Reading a table of sheets that contain chlorine: ionisation energy and mean nearest-neighbour distance

Consider the following 8 sheets that contain chlorine. Their ionisation energy and mean nearest-neighbour distance were calculated using the unnamed plane-wave code at the r2SCAN+rVV10 level, and the results are given in the table.

| crystal | form | ionisation energy (eV) | mean nearest-neighbour distance (Å) |
|---|---|---|---|
| LiBiBr2Cl2 | single layer | 6.943 | 2.670 |
| MgCl2 | single layer | 8.641 | 2.500 |
| ZnCl2 | single layer | 8.165 | 2.455 |
| Sc2CCl2 | single layer | 6.153 | 2.431 |
| CoCl2 | single layer | 6.870 | 2.429 |
| MnNiCl4 | single layer | 6.695 | 2.428 |
| MgNiCl4 | single layer | 7.612 | 2.421 |
| MnCl3 | 2 layers | 6.978 | 2.277 |

The largest mean nearest-neighbour distance in the table belongs to LiBiBr2Cl2, at 2.670 Å, and the smallest to MnCl3, at 2.277 Å. Knowing the mean nearest-neighbour distance of a crystal in this table tells us little about its ionisation energy. A near match in mean nearest-neighbour distance between Sc2CCl2 and MgNiCl4 (2.431 Å against 2.421 Å) does not carry over to the ionisation energy, which is 6.153 eV for Sc2CCl2 and 7.612 eV for MgNiCl4.